Calculated band gap and formation energy of crystals of space group Cc

I calculated the band gap and formation energy for 14 crystals of space group Cc with LDA, using GPAW 26.7.0, and list the results below. The mean atomic mass column comes from the formula alone, not from the calculations.

```
crystal	mean atomic mass (u)	band gap (eV)	formation energy (eV/atom)
SiO2	20.03	5.557	-3.027
HfSiN2O	50.12	3.643	-2.076
TiSiN2O	23.99	2.550	-1.934
MgZn2S3	41.87	2.469	-1.104
Ga2S3	47.13	1.656	-0.755
Al3GaP4	34.32	1.438	-0.553
Al3BP4	26.96	0.920	-0.415
ZnCdSb3I	111.66	0.872	-0.201
Ga3AlAs4	66.98	0.759	-0.342
Ga2Te3	104.45	0.512	-0.267
Pd4Ge2SnPb	112.11	0.000	-0.469
PdPtSi2	89.42	0.000	-0.678
Cu2SnS3	57.00	0.000	-0.450
Nb3AsP2	69.26	0.000	-1.003
```

Among the 3 entries that contain oxygen, the band gap averages 3.917 eV. The remaining crystals average 0.784 eV. Crystals with a higher mean atomic mass mostly have a smaller band gap. ZnCdSb3I and Cu2SnS3 go against this: ZnCdSb3I has the higher mean atomic mass of the two (111.66 u against 57.00 u), yet its band gap is larger (0.872 eV against 0.000 eV).

Band gaps calculated with LDA are usually smaller than measured ones.